# Maximum zone-centre phonon frequency without LO shift and elastic constant C13 calculated for crystals that contain ruthenium

The table below lists the maximum zone-centre phonon frequency without LO shift and elastic constant C13 of 13 crystals that contain ruthenium. All values were calculated with MACE-MPA-0 in MACE.

| crystal | structure | max. phonon at Γ, no LO shift (cm⁻¹) | C13 (GPa) |
|---|---|---|---|
| TiTaNbRu9 | P4mm | 196.58 | 203.52 |
| VIrRuGe | P4mm | 211.57 | 194.20 |
| Co2RhRu | P4/mmm | 220.83 | 178.85 |
| NiAgRu6 | P-6m2 | 232.12 | 176.86 |
| ZnNiRu2 | P4/mmm | 206.56 | 153.94 |
| CoIrRu | P3m1 | 217.35 | 137.14 |
| Hf2NiRu | P4/mmm | 144.56 | 123.01 |
| Ni2Ru3 | P-3m1 | 238.15 | 121.23 |
| NiPd2RuGe2 | P-6m2 | 222.46 | 118.95 |
| LaRu2BiO6 | R3 | 474.30 | 109.75 |
| Mn3In2Ru3C2 | P-4m2 | 492.40 | 97.45 |
| Al3NiCuRu | P3m1 | 333.60 | 91.93 |
| ZnRuAs2 | R3m | 245.76 | 65.69 |

- I found that a higher maximum zone-centre phonon frequency without LO shift usually went together with a lower elastic constant C13.
- This did not hold for Co2RhRu and Hf2NiRu. The maximum zone-centre phonon frequency without LO shift of Co2RhRu was higher, 220.83 cm⁻¹ against 144.56 cm⁻¹, yet its elastic constant C13 was higher, 178.85 GPa against 123.01 GPa.
- Of all the crystals in the table, TiTaNbRu9 had the highest elastic constant C13 (203.52 GPa), and ZnRuAs2 had the lowest elastic constant C13 (65.69 GPa).

Calculations like these said nothing about whether the crystals can all be made. Some of them have never been more than paper structures.